Computed density, volume per atom and formation energy across crystals of space group Amm2

The table lists the density, volume per atom and formation energy of 10 crystals of space group Amm2. All values were calculated with PBE in the unnamed code.

```json
[
  {"crystal": "Fe3CoCuPd", "density (g/cm³)": 8.869, "volume per atom (Å³)": 12.4, "formation energy (eV/atom)": 0.04},
  {"crystal": "Ba2NbBiO6", "density (g/cm³)": 6.347, "volume per atom (Å³)": 17.6, "formation energy (eV/atom)": -2.39},
  {"crystal": "NbSb2AsO10", "density (g/cm³)": 4.264, "volume per atom (Å³)": 15.9, "formation energy (eV/atom)": -1.42},
  {"crystal": "Mg5Zn3", "density (g/cm³)": 3.447, "volume per atom (Å³)": 19.1, "formation energy (eV/atom)": -0.04},
  {"crystal": "ZrHfTi2S8", "density (g/cm³)": 4.403, "volume per atom (Å³)": 19.5, "formation energy (eV/atom)": -1.13},
  {"crystal": "LaNiC2", "density (g/cm³)": 6.566, "volume per atom (Å³)": 14.0, "formation energy (eV/atom)": -0.32},
  {"crystal": "Ca2NbBiO6", "density (g/cm³)": 3.646, "volume per atom (Å³)": 21.8, "formation energy (eV/atom)": -2.42},
  {"crystal": "Sr2NbBiO6", "density (g/cm³)": 3.974, "volume per atom (Å³)": 23.9, "formation energy (eV/atom)": -2.42},
  {"crystal": "Pd3PtSi2Ge2", "density (g/cm³)": 9.642, "volume per atom (Å³)": 15.4, "formation energy (eV/atom)": -0.44},
  {"crystal": "Fe2CoPd", "density (g/cm³)": 9.038, "volume per atom (Å³)": 12.7, "formation energy (eV/atom)": 0.02}
]
```

Of all entries, Sr2NbBiO6 shows the largest volume per atom, 23.9 Å³. At the other end is Fe3CoCuPd, with 12.4 Å³. In most cases, where the volume per atom is larger, the formation energy is lower.

Mg5Zn3 goes against this. Its volume per atom is larger than that of NbSb2AsO10 (19.1 Å³ against 15.9 Å³). Yet its formation energy is higher (-0.04 eV/atom against -1.42 eV/atom). Mean volume per atom: 21.1 Å³ for the 3 crystals that contain bismuth, 15.6 Å³ for the others. Ca2NbBiO6 21.8 Å³, Sr2NbBiO6 23.9 Å³, Ba2NbBiO6 17.6 Å³. Here one element moves down its group, but the volume per atom neither rises nor falls all the way.